The table below covers 11 crystals of space group Fd-3m. For each one it gives the density of states near the Fermi level and density as I computed them with PBE in VASP 6.6.1.

| crystal | DOS within 0.2 eV of the Fermi level (states/eV per atom) | density (g/cm³) |
|---|---|---|
| RbSbP2 | 0.97 | 2.34 |
| CsSbP2 | 0.96 | 2.75 |
| NaSb | 0.58 | 4.26 |
| NaIn | 0.27 | 4.41 |
| LiIn | 0.22 | 4.93 |
| NaAg | 0.30 | 4.98 |
| LiPb | 0.42 | 6.90 |
| Cu | 0.33 | 8.28 |
| NaAu | 0.32 | 8.89 |
| ZnAu | 0.26 | 13.19 |
| Ir | 1.81 | 20.38 |

I get the highest density for Ir, 20.38 g/cm³, and the lowest density for RbSbP2, 2.34 g/cm³. As far as I can tell, the density of states near the Fermi level doesn't follow the density here, in either direction. I get a mean density of 3.12 g/cm³ for the 3 crystals that contain antimony and 8.99 g/cm³ for all others.